# Crystals of space group Cm that contain oxygen: calculated band gaps

For 10 crystals of space group Cm that contain oxygen I computed band gaps at the TPSS level in VASP 6.6.1. The table gives the values. Before these calculations, I had relaxed the crystal structures with r2SCAN. The mean atomic mass is given by the formula and was not part of the calculations.

```
crystal     mean atomic mass (u)  band gap (eV)
LaLuY2O6                    58.8          4.066
Al3InO6                     29.2          3.366
Zr2TiGeO8                   35.9          3.291
ScGa3O6                     35.0          2.913
Zr3Hf3N4O6                  60.1          2.831
Ba2SrTi3O9                  43.3          2.189
MgZnO2                      30.4          1.882
CaMgMn3O8                   27.5          1.202
NbVMoO8                     33.4          1.073
Hf2Sn2S5O3                  66.9          0.583
```

No clear connection between the mean atomic mass and the band gap shows up in these results.